# Table of Fermi velocity and density of states near the Fermi level, crystals that contain tantalum

The table lists the Fermi velocity and density of states near the Fermi level of 6 crystals that contain tantalum, calculated with vdW-DF-cx in SIESTA. The crystal structures were relaxed beforehand with PBEsol. Mean atomic mass: from the formula, not computed.

| crystal | mean Fermi velocity (×10⁵ m/s) | mean atomic mass (u) | DOS within 0.2 eV of the Fermi level (states/eV per atom) |
|---|---|---|---|
| Ta3Zn (Pmm2) | 3.0 | 152.1 | 0.893 |
| TaGe (NiAs type) | 5.3 | 126.8 | 0.485 |
| TaNbW2 (P2/m) | 6.0 | 160.4 | 0.657 |
| TaSi (I-4m2) | 6.4 | 104.5 | 0.501 |
| TiTaSi2 (P-6m2) | 6.6 | 71.2 | 0.414 |
| HfTaC2 (R-3m) | 7.5 | 95.9 | 0.277 |

Ta3Zn has the highest density of states near the Fermi level in the table (0.893 states/eV per atom), and HfTaC2 has the lowest density of states near the Fermi level (0.277 states/eV per atom). In most cases, the Fermi velocity is lower where the density of states near the Fermi level is higher. Compare TaNbW2 and TaGe: density of states near the Fermi level 0.657 states/eV per atom against 0.485 states/eV per atom, Fermi velocity 6.0 ×10⁵ m/s against 5.3 ×10⁵ m/s. Despite the higher density of states near the Fermi level, TaNbW2 has the higher Fermi velocity.